Calculated density and transverse speed of sound for crystals that contain tin

VASP was used with PBEsol for all entries. The table holds density and transverse speed of sound. It covers 11 crystals that contain tin.

```
crystal    structure  density (g/cm³)  transverse speed of sound (km/s)
AuSn            Cmmm           12.374                              0.64
AgAuSn        I4/mmm           11.906                              1.45
YCu2Sn       Heusler            7.959                              2.21
SiGe2SnO8       P2/m            6.000                              4.62
Sr3SnTe4       Pm-3m            5.268                              1.99
SrSnP         P4/nmm            4.740                              2.31
Mg4ZrSnO8      F-43m            4.538                              3.74
Mg4TiSnO8       P2/m            4.362                              4.55
Si5GeSn2        Amm2            3.968                              3.34
GeSnS4        P222_1            3.479                              1.76
K2SnF6         Fm-3m            3.397                              1.42
```

The top value of the transverse speed of sound belongs to SiGe2SnO8: 4.62 km/s. The bottom value belongs to AuSn: 0.64 km/s. In this set, the transverse speed of sound does not follow the density in any clear way. Consider the crystals that contain oxygen. There are 3 of them. On average their transverse speed of sound is 4.30 km/s, against 1.89 km/s for the others.

Not all of these crystals may be possible to make. Calculations of this kind cannot tell. Some are known only on paper.